### Computed longitudinal speed of sound, minimum optical phonon frequency and elastic constant C13 for a set of crystals of four elements

Here we look at 12 crystals of four elements. For each of them the table gives the longitudinal speed of sound, minimum optical phonon frequency and elastic constant C13, calculated with PET-MAD-S 1.6 in UPET 0.3.1.

| crystal | longitudinal speed of sound (km/s) | min. optical phonon at Γ (cm⁻¹) | C13 (GPa) |
|---|---|---|---|
| YAl2InN4 (I-4) | 7.03 | 167.49 | 139 |
| TiWBC (R3m) | 6.82 | 142.16 | 156 |
| Zr2VCN2 (P3m1) | 7.98 | 130.18 | 142 |
| Al2GaAsP2 (I-4m2) | 6.30 | 98.28 | 54 |
| Nb4Al2CN (P-3m1) | 7.09 | 84.53 | 121 |
| Zr2Hf2PC3 (R-3m) | 6.46 | 83.39 | 110 |
| LuAlGa2S6 (R3) | 5.29 | 70.96 | 56 |
| KSr2AsBr2 (P-6m2) | 3.53 | 51.86 | 16 |
| Na2Ag2TeSe (P4mm) | 3.15 | 50.23 | 26 |
| ScCu2IN2 (P-6m2) | 5.04 | 42.31 | 70 |
| Cd2SnPb2S5 (R3m) | 3.83 | 33.56 | 49 |
| Ba2VInO6 (P4/mmm) | 6.33 | -455.24 | 79 |

The minimum optical phonon frequency of YAl2InN4, 167.49 cm⁻¹, is the highest in the table, while that of Ba2VInO6, -455.24 cm⁻¹, is the lowest. There is a tendency in the table for the longitudinal speed of sound to be higher where the minimum optical phonon frequency is higher. KSr2AsBr2 and Ba2VInO6 are one example that goes against this tendency. KSr2AsBr2 has the higher minimum optical phonon frequency (51.86 cm⁻¹ against -455.24 cm⁻¹), but its longitudinal speed of sound is lower: 3.53 km/s against 6.33 km/s.

In the table of phonon frequencies, a negative value stands for an imaginary frequency. An imaginary frequency means that the structure is not stable in this form.